For 11 films with (100) faces, PBE calculations in VASP yield the electron affinity and minimum direct gap shown in the table. The structures are relaxed with PBEsol first and then used as they are.

| crystal | crystal structure | film | electron affinity (eV) | minimum direct gap (eV) |
|---|---|---|---|---|
| Al2GaInN4(100) | I-4 | 11.4 Å | 4.3 | 0.58 |
| PbS2(100) | I4/mcm | 12.1 Å | 4.3 | 0.82 |
| Si3Sn(100) | Pmma | 7.9 Å, H-capped | 3.7 | 0.95 |
| MgGeN2(100) | Pna2_1 | 11.0 Å | 3.4 | 1.45 |
| BaBiBrO2(100) | I4mm | 6.1 Å | 3.1 | 1.72 |
| MgZn4S5(100) | I-4 | 8.6 Å | 4.2 | 1.77 |
| GaInO3(100) | C2/m | 6.4 Å | 4.7 | 2.07 |
| TiO2(100) | P4_2/mnm | 11.5 Å | 5.5 | 2.11 |
| AlBN2(100) | Pmn2_1 | 9.9 Å | 2.3 | 2.86 |
| HfSiO4(100) | Pmn2_1 | 8.9 Å | 2.6 | 3.09 |
| TiSiO4(100) | Cmmm | 6.2 Å | 4.6 | 3.42 |

We see no clear trend linking the minimum direct gap to the electron affinity in these data. Crystals that contain oxygen, 5 in all, average 2.48 eV in minimum direct gap, against 1.41 eV for the remainder. TiSiO4(100) tops the table in minimum direct gap with 3.42 eV. Al2GaInN4(100) sits at the bottom with 0.58 eV.